**Crystals that contain beryllium: mean nearest-neighbour distance, maximum zone-centre phonon frequency without LO shift and bulk modulus**

Below are calculated values of the mean nearest-neighbour distance, maximum zone-centre phonon frequency without LO shift and bulk modulus for 9 crystals that contain beryllium. The method throughout was MACE-MPA-0, run in MACE.

| crystal | mean nearest-neighbour distance (Å) | max. phonon at Γ, no LO shift (cm⁻¹) | bulk modulus (GPa) |
|---|---|---|---|
| BeAg2SnSe4 (I-4) | 2.397 | 459.26 | 47.77 |
| Zn5BeTeS5 (P3m1) | 2.322 | 491.45 | 67.00 |
| ZnBeCdSe3 (P3m1) | 2.396 | 510.50 | 55.70 |
| BeCdSeS (P3m1) | 2.305 | 516.59 | 57.80 |
| CrBe2Co (Heusler) | 2.307 | 524.41 | 169.99 |
| BeCo2O3 (Imm2) | 1.777 | 645.89 | 126.54 |
| BeSnTeC (I2_12_12_1) | 2.140 | 692.72 | 62.30 |
| BeCd2O3 (Imm2) | 1.858 | 701.50 | 118.69 |
| MgBe3O4 (Cm) | 1.690 | 829.04 | 171.73 |

There is a general tendency in the table for a larger mean nearest-neighbour distance to go with a lower maximum zone-centre phonon frequency without LO shift, although it does not hold for every pair. It does not hold for ZnBeCdSe3 against Zn5BeTeS5: mean nearest-neighbour distance 2.396 Å against 2.322 Å, but maximum zone-centre phonon frequency without LO shift 510.50 cm⁻¹ against 491.45 cm⁻¹, so the maximum zone-centre phonon frequency without LO shift of ZnBeCdSe3 is higher. Maximum zone-centre phonon frequency without LO shift runs from 459.26 cm⁻¹ for BeAg2SnSe4 up to 829.04 cm⁻¹ for MgBe3O4.